Calculated net spin moments per atom of crystals of two elements

The following table gathers 10 crystals of two elements, together with their net spin moments per atom as calculated at the HSE03 level in VASP. All calculations start from structures that were relaxed with PBEsol in a previous step. The column with the mean atomic mass is derived from the formula and does not come from the calculations.

```
crystal  structure  net moment per atom (μB)  mean atomic mass (u)
FeF2        rutile                       0.0                  31.3
FeP         I4/mmm                       0.0                  43.4
MnO2          Pnnm                       0.0                  29.0
NiF2        rutile                       0.0                  32.2
NdB6         Pm-3m                       0.5                  29.9
ZnFe     CsCl type                       1.4                  60.6
MnZn     CsCl type                       1.9                  60.2
CrTe     NiAs type                       2.0                  89.8
MnO      rock salt                       2.5                  35.5
EuS      rock salt                       3.5                  92.0
```

On the whole, the net spin moment per atom rises along with the mean atomic mass: where the mean atomic mass is higher, the net spin moment per atom is usually larger too. Contrary to this tendency, ZnFe has a higher mean atomic mass than MnO (60.6 u against 35.5 u), while its net spin moment per atom is smaller (1.4 μB against 2.5 μB).